### Table of distance to the site's neighbours and maximum atomic spin moment for point defects in crystals that contain manganese

Using GPAW with PBEsol, I obtained distance to the site's neighbours and maximum atomic spin moment for 15 point defects in crystals that contain manganese. These are listed in the table.

| crystal | crystal structure | defect | mean distance to neighbours (Å) | max. spin moment of an atom (μB) |
|---|---|---|---|---|
| Na4MnFeCl8 | P2/m | 12.5% Pb | 2.9115 | 4.266 |
| MnB2 | P6/mmm | Hf-doped, cell of 24 atoms | 2.3543 | 2.175 |
| Rb2MnF4 | I4/mmm | Au-doped, cell of 28 atoms | 2.3901 | 4.382 |
| MnFe2Ni9 | P4/mmm | 11.1% Co | 2.4742 | 3.024 |
| MnS | R-3m | Ag-doped, cell of 28 atoms | 2.6358 | 3.936 |
| Na6MnTe4 | P6_3mc | 12.5% Sb | 2.5972 | 3.974 |
| MnGa4 | Im-3m | Ge-doped, cell of 30 atoms | 2.3574 | 1.177 |
| Cs2Mn3S4 | Ibam | 16.7% Fe | 2.3138 | 4.088 |
| RbMnF3 | cubic perovskite | Cr-doped, cell of 40 atoms | 2.0854 | 4.385 |
| K2MnS2 | Ibam | 25% Ba | 3.3622 | 3.693 |
| MnGaCo2 | Heusler | Zn-doped, cell of 32 atoms | 2.4745 | 2.616 |
| CsKMnH6 | F-43m | Cr-doped, cell of 36 atoms | 1.6960 | 2.996 |
| MnPtSn | half-Heusler | Zn-doped, cell of 24 atoms | 2.6484 | 3.575 |
| MnBiSbTe4 | – | Sn-doped, sheet, cell of 28 atoms | 3.0809 | 3.987 |
| BaMn2Sb2 | I4/mmm | 25% Mo | 2.6477 | 3.328 |

I see no clear relation between the distance to the site's neighbours and the maximum atomic spin moment in this table. The largest value of distance to the site's neighbours in this set, 3.3622 Å, is that of K2MnS2 with 25% Ba. The smallest, 1.6960 Å, is that of Cr-doped CsKMnH6.